## Calculated minimum direct gap, effective hole mass and effective electron mass for crystals that contain copper

Here are 11 crystals that contain copper with their minimum direct gap, effective hole mass and effective electron mass. The values come from PBE calculations run in CP2K. The geometries used here were relaxed with PBEsol first. Mean atomic mass is listed for reference. It follows from the formula.

| crystal | structure | minimum direct gap (eV) | mean atomic mass (u) | hole mass (mₑ) | electron mass (mₑ) |
|---|---|---|---|---|---|
| K4CuAgP2 | C2/m | 1.25 | 48.72 | 1.981 | 0.4 |
| AlCuBrN | I2_12_12_1 | 1.02 | 46.11 | 1.187 | 0.3 |
| NaY2CuS4 | Cmcm | 0.96 | 49.07 | 0.667 | 0.8 |
| KTiCuN2 | P-4m2 | 1.35 | 35.70 | 1.467 | 0.9 |
| CsTiCuN2 | P-4m2 | 1.08 | 54.47 | 0.845 | 0.7 |
| ScAlCu2O4 | P312 | 2.17 | 32.88 | 4.029 | 0.7 |
| ScInCu2O4 | P312 | 1.22 | 43.86 | 3.547 | 0.6 |
| Y2TlCuS4 | Cmcm | 1.11 | 71.75 | 0.680 | 0.6 |
| NaTiCuN2 | P-4m2 | 1.44 | 32.48 | 1.479 | 0.9 |
| GaCuSeS | Cc | 0.52 | 61.08 | 0.237 | 0.1 |
| RbY2CuS4 | Cmcm | 1.04 | 56.88 | 0.674 | 0.7 |

- On the whole, minimum direct gap goes up with effective hole mass: where the effective hole mass is larger, the minimum direct gap tends to be larger too.
- This does not hold for AlCuBrN and Y2TlCuS4, though: the effective hole mass of AlCuBrN is larger (1.187 mₑ compared with 0.680 mₑ), yet its minimum direct gap is smaller than that of Y2TlCuS4 (1.02 eV compared with 1.11 eV).
- A further exception: ScInCu2O4 has a larger effective hole mass than KTiCuN2 (3.547 mₑ and 1.467 mₑ), and still its minimum direct gap of 1.22 eV is smaller than the 1.35 eV of KTiCuN2.
- The largest minimum direct gap belongs to ScAlCu2O4 (2.17 eV), the smallest to GaCuSeS (0.52 eV).
- Splitting the table: 4 crystals contain sulfur, and their mean minimum direct gap is 0.91 eV, against 1.36 eV for the remaining ones.